Here we look at 8 crystals that contain palladium. For each one, the volume per atom and formation energy were computed with SevenNet-l3i5, using SevenNet, and the results are collected in the table.

```
crystal,structure,volume per atom (Å³),formation energy (eV/atom)
Co6NiPd,Pmn2_1,11.5,0.028
Ag2PdSiO4,I-4m2,12.2,-0.632
Co2Pd,CdI2 type,12.7,0.043
NiPdW2,Pmmm,14.6,0.066
NiPdPt4Ge3,Pm,15.4,-0.402
TiPd2Sn,Heusler,16.9,-0.620
PdP2,C2/c,17.1,-0.452
In2PdSn,P3m1,24.1,-0.192
```

Plotting formation energy against volume per atom for these crystals would give no clear trend. For formation energy, the table runs from −0.632 eV/atom for Ag2PdSiO4 up to 0.066 eV/atom for NiPdW2.